For 6 crystals of the NiAs type, the minimum optical phonon frequency, lattice parameter c and mean nearest-neighbour distance listed here come from calculations with AM05, carried out in SIESTA 5.4.2. The mean atomic mass listed in the table is not a result of the calculations. It follows directly from the chemical formula.

```
crystal  min. optical phonon at Γ (cm⁻¹)   c (Å)  mean atomic mass (u)  mean nearest-neighbour distance (Å)
NiP                               111.66  4.8181                    45                                2.305
NiAs                              123.53  4.9566                    67                                2.425
NiSb                              137.62  5.0743                    90                                2.568
NiBi                               95.43  5.1439                   134                                2.643
CoBi                              111.18  5.2349                   134                                2.641
PbTe                               27.51  7.9353                   167                                3.265
```

The minimum optical phonon frequency and the mean nearest-neighbour distance tend to pull in opposite directions: where the minimum optical phonon frequency is higher, the mean nearest-neighbour distance is usually smaller. The comparison between NiSb and NiP breaks the pattern. The minimum optical phonon frequency is 137.62 cm⁻¹ for NiSb and 111.66 cm⁻¹ for NiP, but the mean nearest-neighbour distance of NiSb, 2.568 Å, is larger than the 2.305 Å found for NiP. At one end of the range stands NiSb, whose minimum optical phonon frequency of 137.62 cm⁻¹ is the highest here. At the other end is PbTe, with 27.51 cm⁻¹.